## Fermi velocity, density of states near the Fermi level, net spin moment per atom and degree of spin polarisation near the Fermi level of crystals of space group R-3m that contain nickel

Table below has 6 crystals of space group R-3m that contain nickel. Columns: Fermi velocity, density of states near the Fermi level, net spin moment per atom and degree of spin polarisation near the Fermi level. All values calculated with PBE in SIESTA. Crystal structures: relaxed with PBEsol first. The values here were calculated on those.

```json
[
  {"crystal": "FeNi", "mean Fermi velocity (×10⁵ m/s)": 3.66, "DOS within 0.2 eV of the Fermi level (states/eV per atom)": 0.83, "net moment per atom (μB)": 1.6, "degree of spin polarisation (%)": 57},
  {"crystal": "MnNi2Pt", "mean Fermi velocity (×10⁵ m/s)": 2.61, "DOS within 0.2 eV of the Fermi level (states/eV per atom)": 1.28, "net moment per atom (μB)": 1.1, "degree of spin polarisation (%)": 15},
  {"crystal": "FeNi3", "mean Fermi velocity (×10⁵ m/s)": 2.81, "DOS within 0.2 eV of the Fermi level (states/eV per atom)": 1.16, "net moment per atom (μB)": 1.1, "degree of spin polarisation (%)": 70},
  {"crystal": "CoNi2Pt", "mean Fermi velocity (×10⁵ m/s)": 3.15, "DOS within 0.2 eV of the Fermi level (states/eV per atom)": 1.19, "net moment per atom (μB)": 0.9, "degree of spin polarisation (%)": 72},
  {"crystal": "Ni2PdPt", "mean Fermi velocity (×10⁵ m/s)": 2.98, "DOS within 0.2 eV of the Fermi level (states/eV per atom)": 1.47, "net moment per atom (μB)": 0.5, "degree of spin polarisation (%)": 75},
  {"crystal": "NiPd", "mean Fermi velocity (×10⁵ m/s)": 2.93, "DOS within 0.2 eV of the Fermi level (states/eV per atom)": 1.55, "net moment per atom (μB)": 0.5, "degree of spin polarisation (%)": 79}
]
```

Most crystals here follow one pattern. The higher the density of states near the Fermi level, the smaller the net spin moment per atom. A few break it. One case that does not fit: MnNi2Pt against CoNi2Pt. The density of states near the Fermi level of MnNi2Pt is higher (1.28 states/eV per atom against 1.19 states/eV per atom). Its net spin moment per atom is larger (1.1 μB against 0.9 μB).